## Worked example: density of states near the Fermi level and elastic constant C11 for crystals of space group Pm-3m

This exercise uses calculated data for 9 crystals of space group Pm-3m. The table gives density of states near the Fermi level and elastic constant C11, obtained with LDA in Quantum ESPRESSO. One column is not a calculated result. The mean atomic mass follows from the formula of each crystal.

```
crystal  mean atomic mass (u)  DOS within 0.2 eV of the Fermi level (states/eV per atom)  C11 (GPa)
Sc3AlPb                    74                                                       0.44     154.91
Sc3AuN                     69                                                       1.32     219.73
LaSc3B                     57                                                       1.40     133.54
Ti3CdC                     54                                                       0.71     362.21
Sc3InN                     53                                                       0.44     255.21
MgNi3Si                    46                                                       0.53     321.20
Sc3AlN                     35                                                       0.44     263.56
Ti4C3N                     30                                                       0.22     622.51
LaB6                       29                                                       0.13     506.43
```

Of all the crystals, Ti4C3N has the highest elastic constant C11, with 622.51 GPa. At the other end stands LaSc3B, with 133.54 GPa. There is a general trend between the elastic constant C11 and the mean atomic mass. It is not strict, but a higher elastic constant C11 mostly means a lower mean atomic mass. An exception to the trend: Ti3CdC has a higher elastic constant C11 than Sc3AlN (362.21 GPa against 263.56 GPa), but a higher mean atomic mass (54 u against 35 u).